This page collects mean nearest-neighbour distance and minimum direct gap for 13 crystals of space group C2. All values come from PBE calculations in GPAW 26.7.0. Keep in mind that the calculations do not tell us which of these crystals can be made. Some of them exist only on paper.

```json
[
  {"crystal": "NaLiC2", "mean nearest-neighbour distance (Å)": 1.800, "minimum direct gap (eV)": 3.465},
  {"crystal": "B3BiO6", "mean nearest-neighbour distance (Å)": 1.457, "minimum direct gap (eV)": 4.273},
  {"crystal": "HfSiO4", "mean nearest-neighbour distance (Å)": 1.716, "minimum direct gap (eV)": 4.537},
  {"crystal": "Si2SnO6", "mean nearest-neighbour distance (Å)": 1.676, "minimum direct gap (eV)": 3.454},
  {"crystal": "PdPtF8", "mean nearest-neighbour distance (Å)": 1.925, "minimum direct gap (eV)": 0.735},
  {"crystal": "MgHg3Ge2Se8", "mean nearest-neighbour distance (Å)": 2.492, "minimum direct gap (eV)": 0.562},
  {"crystal": "Zr2GeO6", "mean nearest-neighbour distance (Å)": 1.852, "minimum direct gap (eV)": 4.605},
  {"crystal": "Si2SnSe6", "mean nearest-neighbour distance (Å)": 2.343, "minimum direct gap (eV)": 0.924},
  {"crystal": "Zn2GeP2I2", "mean nearest-neighbour distance (Å)": 2.447, "minimum direct gap (eV)": 0.923},
  {"crystal": "CdHg2Te3", "mean nearest-neighbour distance (Å)": 2.750, "minimum direct gap (eV)": 0.803},
  {"crystal": "Si2SnS6", "mean nearest-neighbour distance (Å)": 2.184, "minimum direct gap (eV)": 1.561},
  {"crystal": "Ga2Cu2Se3S", "mean nearest-neighbour distance (Å)": 2.369, "minimum direct gap (eV)": 0.147},
  {"crystal": "GaAlAs2", "mean nearest-neighbour distance (Å)": 2.486, "minimum direct gap (eV)": 0.932}
]
```

The table places CdHg2Te3 at one end of the mean nearest-neighbour distance range, with 2.750 Å, and B3BiO6 at the other, with 1.457 Å. Most crystals that have a larger minimum direct gap show a smaller mean nearest-neighbour distance. One departure is seen for GaAlAs2, whose minimum direct gap of 0.932 eV is larger than the 0.735 eV of PdPtF8, while its mean nearest-neighbour distance of 2.486 Å is larger than the 1.925 Å of PdPtF8. The tendency also fails for Zr2GeO6 and Si2SnO6. Zr2GeO6 reaches a larger minimum direct gap than Si2SnO6, 4.605 eV against 3.454 eV, and still ends up with a larger mean nearest-neighbour distance: 1.852 Å compared with 1.676 Å. We see a steady rise of the mean nearest-neighbour distance in the series Si2SnO6 1.676 Å, Si2SnS6 2.184 Å, Si2SnSe6 2.343 Å, in which one element moves down its group.